This table gives calculated mean nearest-neighbour distance and surface energy for 8 films that contain aluminium. The calculations used PET-MAD-S 1.6 and were run in UPET.

```
crystal            crystal structure    film  mean nearest-neighbour distance (Å)  surface energy (J/m²)
Al2CuIr(110)                  P4/mmm  12.6 Å                               2.5350                  1.657
Al2Ga3P5(11-20)                  R3m   5.8 Å                               2.3315                  0.982
AlGa2P3(11-20)                  P3m1   5.8 Å                               2.3308                  0.979
MgAl4(10-11)                    R-3m   7.6 Å                               2.7304                  0.921
AlGa2AsP2(010)                    Cm   5.9 Å                               2.3532                  0.901
AlAs(11-20)                 wurtzite  10.1 Å                               2.4296                  0.767
AlGa2SbAs2(11-20)               P3m1   8.4 Å                               2.4706                  0.643
AlAgSeS(010)                      Cc  12.5 Å                               2.3562                  0.453
```

The highest surface energy belongs to Al2CuIr(110) (1.657 J/m²), the lowest to AlAgSeS(010) (0.453 J/m²). The surface energy and the mean nearest-neighbour distance of these crystals show no evident connection.